**Calculated minimum direct gap and ionisation energy of films with (100) faces**

The following table summarizes the minimum direct gap and ionisation energy calculated for 8 films with (100) faces, where every calculation used PBEsol in CP2K 2026.2. Structural relaxation preceded these calculations and was done with PBE.

```
crystal	crystal structure	film	minimum direct gap (eV)	ionisation energy (eV)
SiO2(100)	P2_1	13.1 Å	1.5	6.52
TeSe(100)	C2	16.5 Å	0.7	5.35
GaAlN2(100)	Pca2_1	13.7 Å	2.2	5.79
Al2O3(100)	C2/m	17.4 Å	4.3	6.83
Cs2Se3(100)	Cmc2_1	8.1 Å	1.1	4.35
SrBr2(100)	Pnma	17.3 Å	4.1	7.07
Si4GeSn(100)	Imm2	6.0 Å, H-capped	1.0	4.55
AlGa4As5(100)	I-4	9.1 Å	1.0	4.44
```

The minimum direct gap and the ionisation energy tend to increase together, so that crystals whose minimum direct gap is larger mostly show a higher ionisation energy. Not all pairs follow the trend. For Cs2Se3(100), the minimum direct gap is larger than for TeSe(100) (1.1 eV against 0.7 eV), while the ionisation energy of Cs2Se3(100) (4.35 eV) is lower than that of TeSe(100) (5.35 eV). Among the crystals in the table, Al2O3(100) has the largest minimum direct gap (4.3 eV), whereas TeSe(100) has the smallest (0.7 eV).